# Computed outward shift of the neighbours, defect formation energy and maximum shift of a host atom of selected point defects in crystals that contain hafnium

This table contains calculated values of outward shift of the neighbours, defect formation energy and maximum shift of a host atom for 8 point defects in crystals that contain hafnium. All calculations were done in MACE using MACE-MPA-0.

```json
[
  {"crystal": "HfSi7C8", "crystal structure": "Pm", "defect": "Si-on-C antisite (site 2 of 8), cell of 32 atoms", "mean outward shift of neighbours (Å)": 0.278, "defect formation energy (eV)": 3.20, "max. shift of a host atom (Å)": 0.42},
  {"crystal": "Hf2GaSb3", "crystal structure": "P-4m2", "defect": "Sb vacancy (8-fold site), cell of 23 atoms", "mean outward shift of neighbours (Å)": -0.145, "defect formation energy (eV)": 1.91, "max. shift of a host atom (Å)": 0.33},
  {"crystal": "Hf3TiO8", "crystal structure": "I-42m", "defect": "O vacancy (3-fold site), cell of 23 atoms", "mean outward shift of neighbours (Å)": 0.137, "defect formation energy (eV)": 5.21, "max. shift of a host atom (Å)": 0.31},
  {"crystal": "Hf2CN", "crystal structure": "R-3m", "defect": "Hf vacancy, cell of 51 atoms", "mean outward shift of neighbours (Å)": 0.111, "defect formation energy (eV)": 4.84, "max. shift of a host atom (Å)": 0.13},
  {"crystal": "ZrHfTiN3", "crystal structure": "I4mm", "defect": "Ti vacancy, cell of 29 atoms", "mean outward shift of neighbours (Å)": 0.103, "defect formation energy (eV)": 2.11, "max. shift of a host atom (Å)": 0.12},
  {"crystal": "Zr2HfN3", "crystal structure": "Cmcm", "defect": "Zr-on-Hf antisite, cell of 24 atoms", "mean outward shift of neighbours (Å)": 0.050, "defect formation energy (eV)": 0.12, "max. shift of a host atom (Å)": 0.06},
  {"crystal": "Hf2Ti2CN3", "crystal structure": "R-3m", "defect": "Ti-on-Hf antisite, cell of 32 atoms", "mean outward shift of neighbours (Å)": -0.026, "defect formation energy (eV)": 0.09, "max. shift of a host atom (Å)": 0.04},
  {"crystal": "ZrHf3", "crystal structure": "Pmm2", "defect": "Hf-on-Zr antisite, cell of 32 atoms", "mean outward shift of neighbours (Å)": -0.014, "defect formation energy (eV)": 0.00, "max. shift of a host atom (Å)": 0.02}
]
```

There is a tendency for the outward shift of the neighbours to be larger in crystals whose defect formation energy is higher. One exception is the Sb vacancy in Hf2GaSb3. Its defect formation energy is higher than that of the Hf-on-Zr antisite in ZrHf3 (1.91 eV against 0.00 eV), but its outward shift of the neighbours, -0.145 Å, is smaller than that of the Hf-on-Zr antisite in ZrHf3, -0.014 Å. The outward shift of the neighbours is largest for the Si-on-C antisite in HfSi7C8 (0.278 Å) and smallest for the Sb vacancy in Hf2GaSb3 (-0.145 Å).

All defects are taken as neutral. Their energies refer to atoms exchanged with the pure elements.